### Calculated surface energy and work function of films with (111) faces

The table holds calculated surface energy and work function for 8 films with (111) faces. The method was PBE, and the program was VASP.

```
crystal,crystal structure,film,surface energy (J/m²),work function (eV)
Sr2CoH6(111),Fm-3m,12.9 Å,0.495,1.25
MgIn3(111),Cu3Au type,8.0 Å,0.352,3.82
Al(111),fcc,9.3 Å,0.851,4.03
LuGa3(111),Cu3Au type,7.3 Å,0.944,4.05
Al2Pd(111),antifluorite,10.3 Å,1.094,4.18
NbRu3(111),Cu3Au type,4.5 Å,2.188,4.68
Ni3Pd(111),Cu3Au type,4.2 Å,1.647,5.04
Ni(111),fcc,22.3 Å,1.902,5.04
```

The surface energy ranges from 0.352 J/m² for MgIn3(111) to 2.188 J/m² for NbRu3(111). Crystals with a larger work function mostly have a higher surface energy as well. The trend has exceptions. One is Ni3Pd(111). Its work function is 5.04 eV, above the 4.68 eV of NbRu3(111). But its surface energy, 1.647 J/m², is lower than the 2.188 J/m² of NbRu3(111).